The lattice parameter c and minimum direct gap of crystals of space group R3 that contain oxygen

For 6 crystals of space group R3 that contain oxygen, the table shows the lattice parameter c and minimum direct gap. These were obtained from SCAN calculations in GPAW 26.7.0.

| crystal | c (Å) | minimum direct gap (eV) |
|---|---|---|
| ZnCdSn2O6 | 14.40 | 2.0 |
| MgCdSn2O6 | 14.40 | 2.6 |
| CsKPbH6O6 | 13.03 | 2.8 |
| CsKSnH6O6 | 12.65 | 4.4 |
| CsKGeH6O6 | 12.39 | 4.7 |
| CsKHfH6O6 | 12.57 | 5.6 |

- Crystals with a larger lattice parameter c mostly have a smaller minimum direct gap. There are exceptions.
- CsKHfH6O6 does not fit the pattern when set beside CsKGeH6O6. Its lattice parameter c is larger (12.57 Å against 12.39 Å). Its minimum direct gap is larger (5.6 eV against 4.7 eV).
- Among the crystals, 3 contain tin. Their mean lattice parameter c is 13.82 Å, against 12.66 Å for the rest.
- Consider CsKGeH6O6 12.39 Å, CsKSnH6O6 12.65 Å, CsKPbH6O6 13.03 Å. Only one element changes, going down its group. The lattice parameter c grows each time.